**Point defects in crystals that contain carbon: change in volume per atom and density of states near the Fermi level**

This entry recorded the change in volume per atom and density of states near the Fermi level of 12 point defects in crystals that contain carbon. All values were calculated at the PBEsol level with VASP.

| crystal | crystal structure | defect | change in volume (%) | DOS within 0.4 eV of the Fermi level (states/eV per atom) |
|---|---|---|---|---|
| Si3Ge2C | P3m1 | 25% P | -3.6 | 0.262 |
| Si3C2 | R3m | 25% B | 3.5 | 0.215 |
| ZrC | P6_3/mmc | B-doped, cell of 32 atoms | 0.8 | 0.161 |
| Ti2CrCN2 | P-3m1 | S-doped, cell of 24 atoms | 3.6 | 0.405 |
| LaRh2B2C | I4/mmm | Ba-doped, cell of 30 atoms | 1.1 | 0.421 |
| Ta2NbC3 | I4/mmm | N-doped, cell of 30 atoms | -0.3 | 0.328 |
| Hf2TiC3 | P2/m | 25% Sc | -0.1 | 0.220 |
| MoC | WC type | 25% Mn | -5.5 | 0.306 |
| W2C | P-31m | 16.7% Ti | -0.4 | 0.434 |
| Ti5Al2C3 | R-3m | 25% In | 1.6 | 0.351 |
| Sc3AlC | Pm-3m | 12.5% Ga | -0.3 | 0.360 |
| Si4GeSn2C5 | Pm | In-doped, cell of 24 atoms | -0.2 | 0.103 |

No crystal in the table exceeded S-doped Ti2CrCN2 in change in volume per atom, which came to 3.6 %, and none fell below MoC with 25% Mn, at -5.5 %. Between the change in volume per atom and the density of states near the Fermi level, the table revealed no consistent tendency. For the 3 crystals that contain titanium, the mean change in volume per atom came to 1.7 %. The remaining crystals averaged -0.5 %.